Here we compare 10 films that contain phosphorus. For each, the table gives the density of states near the Fermi level, band gap and surface energy. These were calculated with r2SCAN, using VASP 6.6.1.

| crystal | crystal structure | film | DOS within 0.2 eV of the Fermi level (states/eV per atom) | band gap (eV) | surface energy (J/m²) |
|---|---|---|---|---|---|
| TaNbP2(010) | Pmm2 | 11.6 Å | 0.420 | 0.0 | 2.822 |
| CoWP(001) | Pnma | 6.7 Å | 0.553 | 0.0 | 2.591 |
| MoP(11-20) | WC type | 9.6 Å | 0.830 | 0.0 | 2.578 |
| Ru2P(111) | antifluorite | 9.5 Å | 1.256 | 0.0 | 1.913 |
| MoP2(010) | Cmc2_1 | 16.7 Å | 0.213 | 0.0 | 1.379 |
| WP2(110) | C2/m | 8.7 Å | 0.448 | 0.0 | 1.365 |
| AlP(10-10) | NiAs type | 15.5 Å | 0.173 | 0.0 | 1.184 |
| LaIrP(110) | I4_1md | 8.7 Å | 0.502 | 0.0 | 1.142 |
| SrPdP(11-20) | P6_3/mmc | 10.2 Å | 0.679 | 0.0 | 1.127 |
| MoAsP(010) | Cmc2_1 | 22.9 Å | 0.235 | 0.0 | 1.071 |

For these crystals, the surface energy and the density of states near the Fermi level appear unrelated. The highest surface energy in the table is that of TaNbP2(010). The lowest is that of MoAsP(010).